# Computed distance to the site's neighbours and substitution energy for zirconium-doped crystals

For 13 zirconium-doped crystals, the distance to the site's neighbours and substitution energy were calculated with PBEsol using VASP and are given below.

```
crystal   crystal structure                                                                defect  mean distance to neighbours (Å)  substitution energy (eV)
Sc5GaN6                C2/m                                            Zr-doped, cell of 36 atoms                            2.213                    -0.109
YSc2N3                P-3m1                                            Zr-doped, cell of 24 atoms                            2.252                    -0.538
TiTa3C4              P4/mmm                                            Zr-doped, cell of 32 atoms                            2.263                     0.266
YSc4InN6               C2/m                                            Zr-doped, cell of 36 atoms                            2.246                     0.014
TaNbCr4               F-43m                                            Zr-doped, cell of 24 atoms                            2.904                     0.234
LaB6                  Pm-3m                                            Zr-doped, cell of 56 atoms                            3.080                     3.371
Hf2CN                  R-3m  Zr-doped, −0.5% biaxial strain in the (0001) plane, cell of 32 atoms                            2.294                     0.150
YSc2InN4              I-4m2                                            Zr-doped, cell of 32 atoms                            2.248                    -0.431
Ti5NbN6               P-3m1                                            Zr-doped, cell of 48 atoms                            2.213                    -1.160
NaCu2           cubic Laves                                            Zr-doped, cell of 24 atoms                            2.950                    -0.415
ScIn3N4               Pm-3m                                            Zr-doped, cell of 32 atoms                            2.286                     0.716
TaNbCo6               Fm-3m                                            Zr-doped, cell of 32 atoms                            2.576                     0.360
YIr2            cubic Laves                                            Zr-doped, cell of 24 atoms                            3.105                     0.399
```

Zr-doped LaB6 has the highest substitution energy in the table at 3.371 eV, while Zr-doped Ti5NbN6 has the lowest at -1.160 eV. Crystals with a larger distance to the site's neighbours tend to have a higher substitution energy as well. Compared with Zr-doped TiTa3C4, Zr-doped NaCu2 has a larger distance to the site's neighbours, 2.950 Å against 2.263 Å, and nevertheless a lower substitution energy, -0.415 eV against 0.266 eV. The distance to the site's neighbours of Zr-doped LaB6, 3.080 Å, is close to that of Zr-doped YIr2, 3.105 Å. Their substitution energies, 3.371 eV and 0.399 eV, are not. Each defect is neutral. The reference for exchanged atoms is the corresponding pure element.